Each of the 8 copper vacancies in crystals that contain copper in the table has its outward shift of the neighbours, maximum shift of a host atom and defect formation energy from a calculation with PET-OMAD-S, run in UPET 0.3.1.

```
crystal    crystal structure                                      defect  mean outward shift of neighbours (Å)  max. shift of a host atom (Å)  defect formation energy (eV)
La4Cu3Bi8              P-4m2  Cu vacancy (site 1 of 3), cell of 29 atoms                                 -0.08                           0.09                        -0.029
Al5Cu                  P-3m1                Cu vacancy, cell of 47 atoms                                 -0.04                           0.09                         0.651
Cu2Sb                 P4/nmm  Cu vacancy (9-fold site), cell of 23 atoms                                 -0.04                           0.08                         0.162
Al3Cu2                  Immm                Cu vacancy, cell of 34 atoms                                 -0.02                           0.11                         0.525
LaCu5                 P6/mmm  Cu vacancy (6-fold site), cell of 35 atoms                                  0.00                           0.16                         0.554
AlCu6Sn                 Pmm2  Cu vacancy (site 1 of 4), cell of 31 atoms                                  0.00                           0.13                         0.670
CuScO2                  R-3m                Cu vacancy, cell of 27 atoms                                  0.03                           0.10                         0.840
CuSnPF                P4/mmm                Cu vacancy, cell of 31 atoms                                  0.06                           0.13                        -0.208
```

There is a tendency for the outward shift of the neighbours to be larger in crystals whose maximum shift of a host atom is larger. The tendency does not hold for the Cu vacancy in La4Cu3Bi8 and the Cu vacancy in Cu2Sb. The maximum shift of a host atom of the Cu vacancy in La4Cu3Bi8 is larger (0.09 Å against 0.08 Å), but its outward shift of the neighbours is smaller (-0.08 Å against -0.04 Å). The maximum shift of a host atom ranges from 0.08 Å for the Cu vacancy in Cu2Sb to 0.16 Å for the Cu vacancy in LaCu5. Neutral defects only. The reference for exchanged atoms is the pure elements.